Calculated values of formation energy, net spin moment per atom and mean nearest-neighbour distance: crystals that contain cobalt

The following values of formation energy, net spin moment per atom and mean nearest-neighbour distance for 10 crystals that contain cobalt are calculated, not measured. The calculations used PBE as implemented in VASP. The mean atomic mass is not a calculated result but follows directly from the formula.

```
crystal           formation energy (eV/atom)  net moment per atom (μB)  mean nearest-neighbour distance (Å)  mean atomic mass (u)
CoMoB (Pnma)                          −0.450                      0.00                                 2.18                    55
CoSbO3 (R3)                           −1.011                      0.00                                 2.06                    46
TaCo2Cu (P4/mmm)                      −0.090                      0.06                                 2.54                    91
Co2SiGe (Pmn2_1)                      −0.353                      0.16                                 2.31                    55
Co2PBr (R3m)                           0.007                      0.44                                 2.21                    57
AlCoRu (I4mm)                         −0.277                      0.71                                 2.53                    62
Co3Ni4Cu (P4mm)                        0.027                      0.92                                 2.47                    59
MnCoNi6 (Pmm2)                        −0.038                      1.09                                 2.47                    58
Co2Cu (P-6m2)                          0.082                      1.09                                 2.46                    60
MnCoNiPd (Pmm2)                       −0.011                      1.57                                 2.50                    70
```

Crystals with a higher mean atomic mass generally have a larger mean nearest-neighbour distance as well, though not without exception. The tendency does not hold for Co2Cu and MnCoNi6. Although Co2Cu has a higher mean atomic mass (60 u, against 58 u for MnCoNi6), its mean nearest-neighbour distance of 2.46 Å is smaller than the 2.47 Å of MnCoNi6. Of the crystals listed, TaCo2Cu has the largest mean nearest-neighbour distance (2.54 Å) and CoSbO3 the smallest (2.06 Å).